Values of density, effective hole mass and formation energy are given for 12 crystals of four elements. They were obtained from PBEsol calculations run in VASP. Unlike the other columns, the mean atomic mass requires no calculation beyond the formula.

| crystal | density (g/cm³) | hole mass (mₑ) | formation energy (eV/atom) | mean atomic mass (u) |
|---|---|---|---|---|
| Ca2ZrTiO6 (P4/mmm) | 4.163 | 1.443 | −3.20 | 31.52 |
| Sr3VMnO8 (R3m) | 4.636 | 3.314 | −2.67 | 38.21 |
| SrLaInO4 (I4mm) | 6.355 | 0.709 | −2.59 | 57.91 |
| Y2ScInN4 (P2/m) | 6.241 | 0.396 | −1.39 | 49.20 |
| Cs2Pb2I3Br3 (Pmm2) | 4.821 | 0.142 | −1.28 | 130.06 |
| Y3AlInN5 (Imm2) | 6.126 | 0.502 | −1.21 | 47.86 |
| RbNaLi2Se4 (P-6m2) | 3.633 | 0.830 | −0.72 | 54.78 |
| ScGa3In2N6 (Cm) | 5.990 | 0.421 | −0.56 | 47.32 |
| Al8SbAs3P4 (R3m) | 3.183 | 0.258 | −0.43 | 42.89 |
| Al2Ga4SbP5 (Pm) | 3.918 | 0.265 | −0.34 | 50.79 |
| Zn4SiSn3P8 (C2) | 4.338 | 0.200 | −0.20 | 55.85 |
| B4SbAsP2 (Pmm2) | 4.645 | 0.264 | −0.05 | 37.73 |

No crystal in the table exceeds B4SbAsP2 in formation energy (−0.05 eV/atom), and none falls below Ca2ZrTiO6 (−3.20 eV/atom). The table shows a broad inverse relation between formation energy and effective hole mass: a higher formation energy usually accompanies a smaller effective hole mass.

An exception is Al2Ga4SbP5: its formation energy is higher than that of Cs2Pb2I3Br3 (−0.34 eV/atom against −1.28 eV/atom), yet its effective hole mass is larger (0.265 mₑ against 0.142 mₑ). Mean formation energy: −2.82 eV/atom for the 3 crystals that contain oxygen, −0.69 eV/atom for the rest.